Point defects in crystals that contain silver: change in volume per atom and density of states near the Fermi level

For each of 10 point defects in crystals that contain silver the table gives change in volume per atom and density of states near the Fermi level from PBE calculations run in VASP.

| crystal | crystal structure | defect | change in volume (%) | DOS within 0.4 eV of the Fermi level (states/eV per atom) |
|---|---|---|---|---|
| Al2AgPd | Heusler | 25% Si | 0.47 | 0.268 |
| Ag3Sb | Pmm2 | 8.33% Cd | 1.65 | 0.321 |
| AgAu | R-3m | 25% Zn | −2.04 | 0.295 |
| Ni4CuAgSn2 | R-3m | 25% Co, +1.6% biaxial strain in the (0001) plane | 0.00 | 0.723 |
| CdAgSb | half-Heusler | Si-doped, cell of 24 atoms | −1.91 | 0.348 |
| Al2NiCu2Ag | P4mm | Li-doped, cell of 24 atoms | 0.69 | 0.286 |
| Al2CuAg | R3m | 11.1% Au | 1.00 | 0.319 |
| NiCuAgSn | Pmm2 | 12.5% In | −0.07 | 0.427 |
| ZnAg2 | I4/mmm | In-doped, cell of 27 atoms | 2.01 | 0.283 |
| AlAg | WC type | 5.56% Pd | −0.87 | 0.270 |

The largest change in volume per atom belongs to In-doped ZnAg2, at 2.01 %, and the smallest change in volume per atom to AgAu with 25% Zn, at −2.04 %. A plot of density of states near the Fermi level against change in volume per atom for these crystals would show scatter rather than a trend.